For each of 12 point defects in crystals that contain tin, we calculated the substitution energy and change in volume per atom with MACE-MPA-0, using MACE, and the results are collected in the table below.

\begin{tabular}{lrrrr}
\hline
crystal & crystal structure & defect & substitution energy (eV) & change in volume (\%) \\
\hline
Ge3Sn3N8 & P-6 & Sb-doped, cell of 28 atoms & 1.08 & -0.42 \\
Si9Sn & R3m & Al-doped, cell of 40 atoms & -0.34 & -1.22 \\
Si3SnC4 & P-43m & Al-doped, cell of 64 atoms & -2.54 & -0.77 \\
Cu2ZnSnS4 & I-4 & Te-doped, cell of 32 atoms & 2.48 & 4.03 \\
Si2GeSnC2 & Imm2 & Sb-doped, cell of 30 atoms & 2.19 & 2.71 \\
Ti3Sn & P6\_3/mmc & Ga-doped, cell of 24 atoms & 0.03 & -1.44 \\
Si6SnC & R3m & Sb-doped, cell of 32 atoms & -0.92 & 6.32 \\
Hf2SiSnO8 & I-4m2 & Ta-doped, cell of 24 atoms & 2.17 & -1.55 \\
Si2Ge3Sn & Cm & Al-doped, cell of 24 atoms & -0.18 & -1.62 \\
GeSn & P-3m1 & Sb-doped, cell of 36 atoms & -0.02 & 1.55 \\
BeCdSn2As4 & I-42m & Li-doped, cell of 40 atoms & -0.33 & 1.68 \\
Si5Ge3Sn6 & Cm & Al-doped, cell of 28 atoms & 0.22 & -1.09 \\
\hline
\end{tabular}

If you compare the change in volume per atom with the substitution energy crystal by crystal, no clear trend appears. It helps to split the table in two. Of the crystals, 3 contain carbon, and their mean change in volume per atom is 2.75 %, whereas the other crystals have a mean of -0.01 %.